Computed formation energy and minimum direct gap of selected crystals that contain oxygen

This table gives the formation energy and minimum direct gap of 8 crystals that contain oxygen, as obtained from PBEsol calculations carried out in VASP.

```
crystal             formation energy (eV/atom)  minimum direct gap (eV)
Zr2Hf2TiO10 (R-3m)                     -3.4288                    2.095
YAlO3 (R-3)                            -3.2969                    4.793
Ba3TiAl2O8 (Cm)                        -2.9202                    2.340
SrLi2TaNbO7 (I4mm)                     -2.8420                    2.003
TiHgO3 (Imma)                          -1.9639                    1.316
Na2FeO3 (Cmc2_1)                       -1.4632                    0.291
MgCd3O4 (P-4m2)                        -1.4216                    0.174
Li3AuO (Pm-3m)                         -1.1904                    0.835
```

Looking down the table, one sees that the minimum direct gap mostly runs opposite to the formation energy: crystals with a higher formation energy usually have a smaller minimum direct gap. YAlO3 is an exception to this trend: its formation energy is higher than that of Zr2Hf2TiO10 (-3.2969 eV/atom against -3.4288 eV/atom), yet its minimum direct gap is larger (4.793 eV against 2.095 eV). The minimum direct gap ranges from 0.174 eV for MgCd3O4 to 4.793 eV for YAlO3.